## Crystals that contain zinc: band gaps

I calculated the band gaps of 9 crystals that contain zinc with WC. The program used was Quantum ESPRESSO. The results are collected in the table. A relaxation with PBEsol was done first. The calculations here use the resulting structures. The mean atomic mass column was not calculated. It comes from the formula of each crystal.

| crystal | structure | band gap (eV) | mean atomic mass (u) |
|---|---|---|---|
| MgZn3O4 | P3m1 | 1.1 | 36 |
| Zn2TeSe | Pmn2_1 | 0.8 | 84 |
| LaZnSn | Ima2 | 0.0 | 108 |
| Zn2Cd3TeS4 | I-4m2 | 0.3 | 72 |
| Zn4TeS3 | P-4m2 | 1.0 | 61 |
| Zn4CoCu2Au | Pmmm | 0.0 | 81 |
| ZnAl4CdO8 | Cm | 1.9 | 30 |
| MgZn3CdSe5 | R3m | 0.9 | 73 |
| Zn3CdSeS3 | R3m | 1.4 | 60 |

The mean band gap differs between two groups. It is 1.1 eV for the 4 crystals that contain cadmium. It is 0.6 eV for the others. Most crystals with a larger band gap show a lower mean atomic mass. This does not have to hold for every pair. The trend does not hold for Zn2TeSe and Zn2Cd3TeS4. Zn2TeSe has a band gap of 0.8 eV, while Zn2Cd3TeS4 has 0.3 eV. However, Zn2TeSe has a mean atomic mass of 84 u, which is higher than the 72 u of Zn2Cd3TeS4.